**Computed elastic constant C33, Young's modulus and formation energy for a set of crystals that contain nitrogen**

The table below lists the elastic constant C33, Young's modulus and formation energy of 12 crystals that contain nitrogen, all calculated with PET-OMat-S+D3(BJ) in UPET.

```
crystal,structure,C33 (GPa),Young's modulus (GPa),formation energy (eV/atom)
Si3N4,P6_3/m,522.33,303.7,-1.278
Si3Ge3N8,P-6,456.03,247.1,-0.730
Y2InN3,P-3m1,291.02,238.1,-1.265
InB5N6,P-62m,84.14,209.9,-0.773
Ge3N4,P6_3/m,398.53,205.7,-0.201
InAlN2,P3m1,329.70,205.4,-0.680
CdSiN2,R3m,381.01,162.7,-0.237
Sn3N4,P31c,156.98,110.9,0.160
LiYNCl,R3m,83.59,72.4,-1.788
Zr2BrN2Cl,R3m,40.82,58.7,-1.980
Hf2BrN2Cl,R3m,31.75,42.2,-2.020
Zn2NCl,R3m,49.09,35.8,-0.398
```

The elastic constant C33 is highest for Si3N4 (522.33 GPa) and lowest for Hf2BrN2Cl (31.75 GPa). On the whole, the elastic constant C33 is higher in crystals whose Young's modulus is higher, although not in every case. The tendency breaks down for InB5N6 and CdSiN2: InB5N6 has the higher Young's modulus of the two (209.9 GPa against 162.7 GPa), yet its elastic constant C33 (84.14 GPa) is lower than that of CdSiN2 (381.01 GPa). Averaged over the 3 crystals that contain silicon, the elastic constant C33 is 453.12 GPa, compared with 162.85 GPa for the remaining ones.